The formation energy and lattice parameter a of crystals of space group I4_1md that contain oxygen

Below are calculated values for 11 crystals of space group I4_1md that contain oxygen. The table gives the formation energy and lattice parameter a, computed with PBE+U in VASP.

| crystal | formation energy (eV/atom) | a (Å) |
|---|---|---|
| TaVO4 | -3.05 | 6.70 |
| TaCrO4 | -2.95 | 6.67 |
| NbCrO4 | -2.75 | 6.70 |
| TaFeO4 | -2.66 | 6.69 |
| TaCoO4 | -2.43 | 6.60 |
| VSbO4 | -2.23 | 6.62 |
| Cr2FeO4 | -2.17 | 6.10 |
| Cr2NiO4 | -2.04 | 6.05 |
| VIrO4 | -1.86 | 6.43 |
| FeSbO4 | -1.84 | 6.64 |
| Fe2NiO4 | -1.53 | 6.06 |

Of the crystals in the table, 4 contain tantalum. They average 6.67 Å in lattice parameter a. The remaining crystals average 6.37 Å. The lattice parameter a and the formation energy tend to move in opposite directions. A larger lattice parameter a usually comes with a lower formation energy. FeSbO4 and Cr2FeO4 go against this. FeSbO4 has a larger lattice parameter a (6.64 Å against 6.10 Å), yet its formation energy is higher (-1.84 eV/atom against -2.17 eV/atom).